### Crystals with the rock-salt structure and their calculated maximum zone-centre phonon frequency without LO shift and mean nearest-neighbour distance

Below are calculated values of the maximum zone-centre phonon frequency without LO shift and mean nearest-neighbour distance for 11 crystals with the rock-salt structure, obtained with HSE06 in the unnamed code. The column of mean atomic masses is derived from the formulas, not from the calculations.

```
crystal  mean atomic mass (u)  max. phonon at Γ, no LO shift (cm⁻¹)  mean nearest-neighbour distance (Å)
ZnS                     48.72                                    74                               2.5389
ZrN                     52.62                                   506                               2.2808
ZrO                     53.61                                   412                               2.2727
CdO                     64.20                                   249                               2.3529
ZnSe                    72.18                                    34                               2.6659
TaO                     98.47                                   239                               2.2224
HgS                    116.33                                   101                               2.7541
SnSb                   120.23                                    67                               3.0567
TaGe                   126.79                                   246                               2.6086
PbSe                   143.09                                    28                               3.0857
PbTe                   167.40                                    21                               3.2588
```

The mean nearest-neighbour distance tends to run against the maximum zone-centre phonon frequency without LO shift, being smaller for most crystals whose maximum zone-centre phonon frequency without LO shift is higher. A counterexample is ZrN, whose maximum zone-centre phonon frequency without LO shift (506 cm⁻¹) is higher than that of TaO (239 cm⁻¹) but whose mean nearest-neighbour distance (2.2808 Å) is larger than the value for TaO (2.2224 Å). The mean nearest-neighbour distance is largest for PbTe (3.2588 Å) and smallest for TaO (2.2224 Å).